Films that contain tungsten: ionisation energy, minimum direct gap, electron affinity and surface energy

The table lists the ionisation energy, minimum direct gap, electron affinity and surface energy of 10 films that contain tungsten, calculated with PBEsol in Quantum ESPRESSO.

| crystal | crystal structure | film | ionisation energy (eV) | minimum direct gap (eV) | electron affinity (eV) | surface energy (J/m²) |
|---|---|---|---|---|---|---|
| CaWO4(101) | I4_1/a | 4.7 Å | 7.37 | 5.02 | 2.38 | 0.5 |
| SrWO4(001) | I4_1/a | 11.8 Å | 7.22 | 4.29 | 2.94 | 0.5 |
| MgWO4(001) | P2/c | 9.9 Å | 7.19 | 3.36 | 3.99 | 1.2 |
| WPbO4(001) | I4_1/a | 11.9 Å | 7.10 | 3.13 | 4.05 | 0.3 |
| ZnWO4(001) | P2/c | 9.8 Å | 7.80 | 3.08 | 4.91 | 1.1 |
| Sr2MgWO6(100) | I4/m | 5.6 Å | 4.95 | 2.78 | 2.20 | 1.1 |
| Li4WO4(101) | I4/m | 5.8 Å | 3.63 | 1.38 | 2.27 | 0.5 |
| ZrCu2WO6(11-20) | R-3 | 10.4 Å | 5.67 | 0.99 | 4.72 | 0.9 |
| WO3(11-20) | P6/mmm | 8.6 Å | 6.87 | 0.77 | 6.22 | 1.3 |
| HfWO4(100) | P2_1 | 9.8 Å | 4.55 | 0.45 | 4.21 | 1.3 |

Of all entries, ZnWO4(001) has the highest ionisation energy (7.80 eV) and Li4WO4(101) the lowest (3.63 eV). In most cases, the crystals with the higher ionisation energy also have the larger minimum direct gap. Exceptions exist. For ZnWO4(001), the ionisation energy is 7.80 eV and the minimum direct gap 3.08 eV, for SrWO4(001) they are 7.22 eV and 4.29 eV, so the ionisation energy of ZnWO4(001) is higher while its minimum direct gap is smaller. WO3(11-20) is a further exception: its ionisation energy is higher than that of Sr2MgWO6(100) (6.87 eV against 4.95 eV), yet its minimum direct gap is smaller (0.77 eV against 2.78 eV).